Listed are 10 films that contain molybdenum with their density of states near the Fermi level, work function and surface energy, as calculated with PBE in GPAW.

| crystal | crystal structure | film | DOS within 0.2 eV of the Fermi level (states/eV per atom) | work function (eV) | surface energy (J/m²) |
|---|---|---|---|---|---|
| ZrMoN2(11-20) | P-6m2 | 3.7 Å | 0.7 | 3.1 | 1.36 |
| Ta3Co2Mo(110) | Fmm2 | 4.3 Å | 1.2 | 4.1 | 2.74 |
| TiNiWMo(110) | F-43m | 6.6 Å | 1.2 | 4.6 | 2.34 |
| GaMoSi(0001) | P3_212 | 8.8 Å | 0.7 | 4.1 | 1.94 |
| NbWMo2(010) | Cmm2 | 4.5 Å | 1.0 | 4.5 | 2.70 |
| MoSiGe(100) | Cmmm | 4.6 Å | 0.7 | 4.4 | 1.76 |
| Mo2AsP(010) | Pmc2_1 | 19.2 Å | 0.6 | 3.5 | 2.18 |
| TiMo(100) | Cmmm | 6.4 Å | 1.5 | 3.6 | 2.50 |
| CrMoO4(100) | Cmmm | 6.5 Å | 0.6 | 5.7 | 0.82 |
| TaNbMo3(11-20) | R3m | 6.8 Å | 1.1 | 4.6 | 2.80 |

Crystals with a higher surface energy mostly have a higher density of states near the Fermi level. Against this tendency, TaNbMo3(11-20) has a higher surface energy than TiMo(100) (2.80 J/m² against 2.50 J/m²) and still a lower density of states near the Fermi level (1.1 states/eV per atom against 1.5 states/eV per atom). A further deviation concerns Mo2AsP(010) and ZrMoN2(11-20). Although Mo2AsP(010) has the higher surface energy (2.18 J/m², compared with 1.36 J/m² for ZrMoN2(11-20)), its density of states near the Fermi level is lower, at 0.6 states/eV per atom compared with 0.7 states/eV per atom for ZrMoN2(11-20).